**Current results on net spin moments per atom for crystals that contain vanadium**

In this round I calculated net spin moments per atom for 13 crystals that contain vanadium using SIESTA with PBEsol, and I list the values here. The crystal structures used here had already been relaxed with PBE before I ran these calculations. Unlike the other columns, the mean atomic mass needs no calculation beyond the formula.

| crystal | structure | net moment per atom (μB) | mean atomic mass (u) |
|---|---|---|---|
| NbVO4 | Imm2 | 0.332 | 34.6 |
| Ba2TiVS6 | P-3m1 | 0.027 | 56.6 |
| Nb2VWO8 | C2/m | 0.176 | 45.7 |
| TiV3O8 | Immm | 0.250 | 27.4 |
| TiVO4 | I-4m2 | 0.164 | 27.1 |
| TiVO4 | Pc | 0.167 | 27.1 |
| Ti2NbVO8 | Immm | 0.167 | 30.6 |
| TaNbV2O8 | Pm | 0.330 | 42.0 |
| TiVP4O14 | P1 | 0.050 | 22.3 |
| CaMgV2P4 | P4/mmm | 0.244 | 36.3 |
| VAu4 | I4/m | 0.419 | 167.8 |
| NaV2S4 | P2/m | 0.000 | 36.2 |
| VCrO4 | Cmcm | 0.500 | 27.8 |

Of the crystals in the table, VCrO4 has the largest net spin moment per atom (0.500 μB) and NaV2S4 the smallest net spin moment per atom (0.000 μB). I see no clear relation between net spin moment per atom and mean atomic mass in this table. The mean net spin moment per atom differs between the two groups, at 0.138 μB for the 6 crystals that contain titanium and 0.286 μB for all others.